# Calculated linear thermal expansion coefficient at 300 K, lattice parameter c and lattice parameter b of crystals of space group Immm that contain palladium

So far I have finished 6 crystals of space group Immm that contain palladium. The table shows their linear thermal expansion coefficient at 300 K, lattice parameter c and lattice parameter b, all calculated with PET-OMAD-S in UPET.

```
crystal,linear thermal expansion at 300 K (×10⁻⁶/K),c (Å),b (Å)
VPd2,10,8.19,3.7512
TaPd2,9,8.37,3.8318
NbPd2,11,8.35,3.9098
Ca2AgPd2,14,8.34,5.6915
Ca2CdPd2,14,8.51,5.8090
Ca2MgPd2,15,8.78,5.8328
```

As far as I can see, the linear thermal expansion coefficient at 300 K tends to follow the lattice parameter b: where the lattice parameter b is larger, the linear thermal expansion coefficient at 300 K is usually larger too. I note an exception in TaPd2 compared with VPd2: its lattice parameter b is larger (3.8318 Å versus 3.7512 Å), while its linear thermal expansion coefficient at 300 K is smaller (9 ×10⁻⁶/K versus 10 ×10⁻⁶/K). Averaged over the 3 crystals that contain calcium, the linear thermal expansion coefficient at 300 K is 14 ×10⁻⁶/K. For the rest it is 10 ×10⁻⁶/K.